### Table of volume per atom and formation energy for crystals of space group Amm2

This table collects calculated values of volume per atom and formation energy for 7 crystals of space group Amm2. The calculations used MACE-MPA-0 as implemented in MACE. Unlike the other columns, the mean atomic mass requires no calculation beyond the formula.

| crystal | volume per atom (Å³) | formation energy (eV/atom) | mean atomic mass (u) |
|---|---|---|---|
| SiSn3C4 | 14.85 | 0.5347 | 54 |
| Sn7C | 30.29 | 0.3570 | 105 |
| Au4SiGeSb4 | 24.31 | 0.1062 | 138 |
| AlGaIn6Te8 | 33.69 | −0.3484 | 113 |
| Mo2Si3Ge | 13.98 | −0.4011 | 58 |
| Zn2Cd2SeS3 | 23.94 | −0.6972 | 66 |
| LuHfAlO5 | 13.23 | −3.4697 | 58 |

On the whole, the crystals with the higher mean atomic mass are also those with the larger volume per atom. Compare LuHfAlO5 with SiSn3C4. The mean atomic mass is 58 u for LuHfAlO5 and 54 u for SiSn3C4. The volume per atom, however, is 13.23 Å³ for LuHfAlO5 and 14.85 Å³ for SiSn3C4, so it is smaller for LuHfAlO5. Among these crystals, AlGaIn6Te8 reaches the largest volume per atom. The crystal with the smallest volume per atom is LuHfAlO5.